**Crystals that contain boron: calculated elastic constant C44 and mean nearest-neighbour distance**

The elastic constant C44 and mean nearest-neighbour distance given below for 14 crystals that contain boron come from calculations with PET-MAD-S 1.6 in UPET.

| crystal | C44 (GPa) | mean nearest-neighbour distance (Å) |
|---|---|---|
| Al2GaBN4 (I-42m) | 206.30 | 1.72 |
| B4SbAs3 (P-43m) | 130.19 | 2.11 |
| GaAg2BS4 (I-4) | 14.38 | 2.14 |
| AlGaBN3 (P3m1) | 110.46 | 1.73 |
| B4As2PN (R3m) | 122.97 | 1.86 |
| VGe2B (P3m1) | 19.75 | 2.20 |
| BaB6 (Pm-3m) | 99.85 | 1.95 |
| BP (zinc blende) | 182.90 | 1.97 |
| AlBP2 (P-4m2) | 96.13 | 2.12 |
| InBSbP (R3m) | 40.93 | 2.19 |
| AlInB2Sb4 (P-4m2) | 48.00 | 2.44 |
| AlGaBAs3 (P3m1) | 45.61 | 2.27 |
| InBAsP (P-4m2) | 56.75 | 2.26 |
| AlB4N5 (R3m) | 179.69 | 1.57 |

Across the table, the mean nearest-neighbour distance ranges from 1.57 Å for AlB4N5 to 2.44 Å for AlInB2Sb4. The mean nearest-neighbour distance tends to run against the elastic constant C44, being smaller for most crystals whose elastic constant C44 is higher. AlInB2Sb4 and GaAg2BS4 run against this tendency. Although the elastic constant C44 of AlInB2Sb4 is higher, 48.00 GPa as against 14.38 GPa, its mean nearest-neighbour distance (2.44 Å) is larger than that of GaAg2BS4 (2.14 Å). BP and AlB4N5 have nearly the same elastic constant C44 (182.90 GPa and 179.69 GPa), yet their mean nearest-neighbour distance differs clearly, 1.97 Å against 1.57 Å. Whether every one of these crystals can actually be made is not something these calculations show, and some are known only on paper.